Crystals of three elements: effective hole mass and volume per atom

For 7 crystals of three elements I have put together the effective hole mass and volume per atom below. None of these numbers are measured. They come from PBE calculations run in VASP 6.6.1. I should add that the mean atomic mass was not calculated in the runs. You get it from the formula alone.

| crystal | hole mass (mₑ) | mean atomic mass (u) | volume per atom (Å³) |
|---|---|---|---|
| YAl7N8 (P3m1) | 1.1 | 24.36 | 11.5 |
| YGaN2 (Pmc2_1) | 1.2 | 46.66 | 14.7 |
| Li2CdCl4 (spinel) | 1.5 | 38.30 | 22.3 |
| RbAg3O2 (P-3m1) | 0.8 | 73.51 | 26.0 |
| Mn2BiI (P-6m2) | 0.4 | 111.44 | 26.7 |
| Ca2PbBr6 (P-3m1) | 0.9 | 85.20 | 31.9 |
| CsMgI3 (P6_3/mmc) | 1.1 | 107.58 | 43.7 |

The volume per atom is largest for CsMgI3 (43.7 Å³) and smallest for YAl7N8 (11.5 Å³). The mean atomic mass and the volume per atom mostly move together in this table, with a higher mean atomic mass usually meaning a larger volume per atom. An example that does not fit is YGaN2, whose mean atomic mass of 46.66 u is higher than the 38.30 u of Li2CdCl4, while its volume per atom, at 14.7 Å³, is smaller than the 22.3 Å³ of Li2CdCl4.